Below are band gap, electron affinity, surface energy and mean nearest-neighbour distance of 18 films that contain gallium. All values were calculated in VASP with LDA.

```
crystal             crystal structure    film  band gap (eV)  electron affinity (eV)  surface energy (J/m²)  mean nearest-neighbour distance (Å)
AlGaO3(001)                      C2/m  16.5 Å          1.644                   5.470                   2.40                                 1.83
GaTlSe2(100)                   I4/mcm   7.8 Å          0.753                   5.138                   0.27                                 2.60
Al3GaSbAs3(010)                    Cm  10.2 Å          0.574                   4.684                   0.80                                 2.45
Ga3As2N(11-20)                   P3m1   5.6 Å          0.581                   4.675                   0.58                                 2.16
GaInO3(0001)                      R-3  18.6 Å          1.815                   4.611                   1.40                                 1.97
Ga3SbAsP(100)                    Imm2  10.1 Å          0.340                   4.452                   0.76                                 2.41
GaPO4(110)                     C222_1   9.7 Å          3.975                   4.412                   0.96                                 1.59
Al2Ga2InAs5(11-20)                R3m   8.1 Å          0.965                   4.329                   0.76                                 2.44
GaIn2P3(100)                     Imm2   8.0 Å          1.157                   4.256                   0.81                                 2.39
GaP(10-10)                   wurtzite  13.2 Å          1.162                   4.181                   0.86                                 2.30
GaSb(110)                 zinc blende   4.3 Å          0.863                   4.115                   0.56                                 2.58
Sc3Ga2N5(100)                    C2/m  13.9 Å          0.950                   4.081                   1.85                                 2.06
GaInSbAs(11-20)                  P3m1   4.2 Å          1.324                   4.067                   0.40                                 2.49
AlGa4P5(11-20)                    R3m   3.8 Å          1.768                   4.042                   0.82                                 2.27
AlGa2Sb3(11-20)                  P3m1   4.3 Å          1.058                   4.037                   0.57                                 2.59
AlGaSbAs(11-20)                   R3m   4.1 Å          1.407                   3.953                   0.62                                 2.44
Ga2InSbAs2(11-20)                P3m1   4.2 Å          1.270                   3.949                   0.55                                 2.45
AlGaPN(11-20)                    P3m1   8.6 Å          1.184                   3.924                   0.54                                 2.02
```

A higher surface energy tends to go with a smaller mean nearest-neighbour distance, with some exceptions. Al3GaSbAs3(010) is an exception: its surface energy is higher than that of AlGaPN(11-20) (0.80 J/m² against 0.54 J/m²), yet its mean nearest-neighbour distance is larger (2.45 Å against 2.02 Å).